**Table of effective electron mass, mean nearest-neighbour distance and effective hole mass for sheets that contain tin**

For 7 sheets that contain tin I calculated the effective electron mass, mean nearest-neighbour distance and effective hole mass with PBE, using GPAW. The results are in the table below.

```
crystal    electron mass (mₑ)  mean nearest-neighbour distance (Å)  hole mass (mₑ)
ScSnSbTe4                 0.2                                3.011           0.198
YSnSbTe4                  0.2                                3.071           0.219
ZrTiSnS6                  0.5                                2.487           0.273
ZrSnS4                    0.4                                2.569           0.344
SnSe2                     0.3                                2.741           0.365
CdSnSe2                   0.3                                2.654           0.692
SnI2                      0.3                                3.221           1.017
```

Of all entries, SnI2 has the largest mean nearest-neighbour distance, at 3.221 Å, and ZrTiSnS6 has the smallest, at 2.487 Å. As a rule, the larger the effective electron mass, the smaller the mean nearest-neighbour distance, although the trend is not strict. SnI2 does not fit the trend. Compared with ScSnSbTe4, its effective electron mass is larger (0.3 mₑ against 0.2 mₑ), while its mean nearest-neighbour distance is larger (3.221 Å against 3.011 Å).